Computed effective hole mass and band gap for a set of crystals that contain silicon

For 8 crystals that contain silicon, the effective hole mass and band gap were computed with BLYP. The program used was SIESTA 5.4.2. The table summarises the results. The crystal structures used here had previously been relaxed with r2SCAN. Only the mean atomic mass is not a calculated quantity here, as it follows from the formula.

```
crystal,structure,mean atomic mass (u),hole mass (mₑ),band gap (eV)
ZrHfSi2O8,Imm2,37.8,1.775,3.03
Si18GeSn,Cm,34.8,0.237,0.36
SiGeO4,P-3m1,27.5,1.880,3.71
BaHfSi3O9,P-6c2,38.9,2.857,4.95
SiC,R3m,20.0,0.635,2.26
HfSi2SnO8,Imm2,40.1,1.647,2.91
TiSiO4,P-3m1,23.3,1.125,3.26
HfSi2GeO8,P3m1,36.3,1.721,4.09
```

When we compare effective hole mass and band gap, we find that the two tend to rise together: a larger effective hole mass mostly goes with a larger band gap. The tendency does not hold for every pair. Compare ZrHfSi2O8 and TiSiO4: ZrHfSi2O8 has the larger effective hole mass (1.775 mₑ against 1.125 mₑ), while its band gap is smaller (3.03 eV against 3.26 eV). Averaged over the 4 crystals that contain hafnium, the effective hole mass comes to 2.000 mₑ, compared with 0.969 mₑ for the others. The effective hole mass ranges from 0.237 mₑ for Si18GeSn to 2.857 mₑ for BaHfSi3O9.

One should keep in mind that BLYP usually underestimates band gaps compared with measurement.